# Crystals that contain selenium: mean nearest-neighbour distance, bulk modulus and Young's modulus

In this section we look at 11 crystals that contain selenium, whose mean nearest-neighbour distance, bulk modulus and Young's modulus were calculated with MACE-MPA-0 in MACE and are given in the table below.

| crystal | structure | mean nearest-neighbour distance (Å) | bulk modulus (GPa) | Young's modulus (GPa) |
|---|---|---|---|---|
| W2SeO9 | Cmmm | 1.8754 | 139 | 228.34 |
| TaSeN | P2_1/c | 2.2283 | 124 | 157.73 |
| Zn3Be3TeSe3S2 | P31m | 2.2667 | 66 | 86.63 |
| FeSeS | Pmn2_1 | 2.2692 | 137 | 230.08 |
| Lu4TiSe4O4 | C2/m | 2.3104 | 80 | 112.74 |
| InCuSe2 | Amm2 | 2.5043 | 46 | 39.99 |
| Fe4Sb2TeSe | P-6m2 | 2.5478 | 73 | 102.35 |
| PdPt3Te7Se | P1 | 2.7100 | 71 | 67.45 |
| Cd5TeSe4 | I-4m2 | 2.7219 | 38 | 34.80 |
| Rb3KSeS4 | R3m | 2.8024 | 13 | 15.49 |
| Mg3SnSe4 | Pm-3m | 2.8416 | 58 | 72.41 |

In the table, Mg3SnSe4 has the largest mean nearest-neighbour distance and W2SeO9 the smallest, with values of 2.8416 Å and 1.8754 Å respectively. We can see a general tendency here: where the bulk modulus is higher, the mean nearest-neighbour distance is mostly smaller. Lu4TiSe4O4 is one case that doesn't fit. Its bulk modulus of 80 GPa is higher than the 66 GPa of Zn3Be3TeSe3S2. Its mean nearest-neighbour distance of 2.3104 Å is larger than the 2.2667 Å of Zn3Be3TeSe3S2. With 139 GPa and 137 GPa, W2SeO9 and FeSeS hardly differ in bulk modulus, and yet the mean nearest-neighbour distance of W2SeO9, 1.8754 Å, is clearly distinct from that of FeSeS, 2.2692 Å.